For 15 crystals of space group C2/m we calculated the transverse speed of sound and Poisson's ratio with SevenNet-l3i5 in SevenNet 0.13.0. The values are set out in the following table.

```
crystal	transverse speed of sound (km/s)	Poisson's ratio
Na6ZnAlSn	1.2	0.4010
HfGa6W	1.4	0.4144
CdAuP3	1.4	0.3999
Pb7Se2S5	1.8	0.2969
FeRu5Sn6	2.0	0.3731
RbKTa2O6	2.1	0.3207
CoNi2Pt3	2.2	0.3529
Co5Cu	2.8	0.3245
Hf4Ti4C5	3.0	0.2932
MoP2	3.2	0.3404
Ca2HfTeO6	3.3	0.2985
Ca2ZrTeO6	3.6	0.3050
Ca2TiTeO6	3.7	0.3142
Ti2WMoC4	4.0	0.2887
MgSiO3	5.0	0.2265
```

At the top of the range for Poisson's ratio is HfGa6W, with 0.4144. At the bottom is MgSiO3, with 0.2265. The data suggest that the transverse speed of sound is generally lower for crystals with a higher Poisson's ratio. This does not hold for every pair. MoP2 has the higher Poisson's ratio (0.3404 against 0.2969 for Pb7Se2S5), yet its transverse speed of sound is higher: 3.2 km/s against 1.8 km/s. In the series Ca2TiTeO6 0.3142, Ca2ZrTeO6 0.3050, Ca2HfTeO6 0.2985, one element is replaced by the next one down its group, and the Poisson's ratio decreases every time. Splitting the table, the 5 crystals that contain oxygen give a mean Poisson's ratio of 0.2930 and the others 0.3485.